### Crystals of space group P6/mmm: density of states near the Fermi level and Fermi velocity

Table of density of states near the Fermi level and Fermi velocity for 7 crystals of space group P6/mmm. The calculations were done in VASP with LAK. All geometries had been relaxed with PBEsol before this step.

| crystal | DOS within 0.2 eV of the Fermi level (states/eV per atom) | mean Fermi velocity (×10⁵ m/s) |
|---|---|---|
| LaCu2 | 0.573 | 5.71 |
| Hg2Pb | 0.341 | 10.75 |
| LaHg2 | 0.673 | 5.57 |
| ErP2 | 0.868 | 4.30 |
| TaB2 | 0.329 | 9.08 |
| In | 0.542 | 13.75 |
| YP2 | 0.355 | 9.77 |

There is a general tendency for a higher density of states near the Fermi level to come with a lower Fermi velocity. Not every pair follows it. For In the density of states near the Fermi level is 0.542 states/eV per atom and for TaB2 it is 0.329 states/eV per atom, but the Fermi velocity of In (13.75 ×10⁵ m/s) is higher than that of TaB2 (9.08 ×10⁵ m/s). ErP2 comes out with the highest density of states near the Fermi level, 0.868 states/eV per atom. The lowest density of states near the Fermi level belongs to TaB2, at 0.329 states/eV per atom.